Computed c-axis phonon-limited resistivity at 300 K, elastic constant C13 and maximum zone-centre phonon frequency without LO shift for crystals that contain tantalum

The table lists the c-axis phonon-limited resistivity at 300 K, elastic constant C13 and maximum zone-centre phonon frequency without LO shift of 10 crystals that contain tantalum, all calculated with PBEsol in the unnamed plane-wave code.

```
crystal	structure	c-axis phonon-limited resistivity at 300 K (μΩ cm)	C13 (GPa)	max. phonon at Γ, no LO shift (cm⁻¹)
TaVWC2	R3m	24.66	231	689.01
Ta3VCN3	P3m1	154.10	144	692.73
TaAlCuAg	P4mm	14.67	125	324.21
Ta2Al3Co	R-3m	32.23	113	552.05
TaNbSi2C4	P3m1	90.40	136	815.42
Ta3MoC2	P3m1	15.17	159	672.66
TaNb4CN4	P3m1	68.99	140	684.63
Ti3TaAl2N2	P3m1	64.49	104	609.63
TaNb2	I4/mmm	20.26	147	197.32
Ta2Mo3	R-3m	6.34	199	242.16
```

Among these crystals, Ta3VCN3 has the highest c-axis phonon-limited resistivity at 300 K, at 154.10 μΩ cm, while Ta2Mo3 has the lowest, at 6.34 μΩ cm. Where the maximum zone-centre phonon frequency without LO shift is higher, the c-axis phonon-limited resistivity at 300 K is usually higher too. An exception is TaVWC2 against Ti3TaAl2N2: TaVWC2 has the higher maximum zone-centre phonon frequency without LO shift of the two (689.01 cm⁻¹ against 609.63 cm⁻¹), yet its c-axis phonon-limited resistivity at 300 K of 24.66 μΩ cm is lower than that of Ti3TaAl2N2 (64.49 μΩ cm). Another exception is TaAlCuAg compared with TaNb2. Although the maximum zone-centre phonon frequency without LO shift of TaAlCuAg is higher (324.21 cm⁻¹ versus 197.32 cm⁻¹), its c-axis phonon-limited resistivity at 300 K (14.67 μΩ cm) is lower than that of TaNb2 (20.26 μΩ cm).